**Computed surface energy and mean nearest-neighbour distance for films with (010) faces**

The table collects MACE-MPA-0+D3(BJ) results from MACE for the surface energy and mean nearest-neighbour distance of 12 films with (010) faces.

| crystal | crystal structure | film | surface energy (J/m²) | mean nearest-neighbour distance (Å) |
|---|---|---|---|---|
| Ge2SiN4(010) | P2_1/m | 7.6 Å | 2.34 | 1.74 |
| TiSiO4(010) | Cmmm | 6.2 Å | 0.99 | 1.79 |
| NbAlO4(010) | Pnc2 | 6.9 Å | 1.90 | 1.84 |
| Nb2O5(010) | Pmmn | 12.9 Å | 0.91 | 1.89 |
| HfTiO4(010) | P2_12_12 | 10.1 Å | 1.38 | 1.90 |
| ScAl3Ga2N6(010) | C2/m | 8.9 Å | 2.73 | 1.98 |
| ZrTiPb2O6(010) | Amm2 | 4.0 Å | 1.20 | 2.00 |
| LaTaO4(010) | Cmc2_1 | 22.5 Å | 0.99 | 2.03 |
| ZrO2(010) | P2_1/c | 7.8 Å | 2.58 | 2.04 |
| MgZnO2(010) | C2/m | 4.5 Å | 2.23 | 2.06 |
| SrCa3O4(010) | C2/m | 5.2 Å | 1.75 | 2.34 |
| IrAs2(010) | P2_1/c | 6.1 Å | 1.74 | 2.42 |

We find no clear connection between the surface energy and the mean nearest-neighbour distance of these crystals. IrAs2(010) has the largest mean nearest-neighbour distance in the table (2.42 Å), and Ge2SiN4(010) has the smallest mean nearest-neighbour distance (1.74 Å).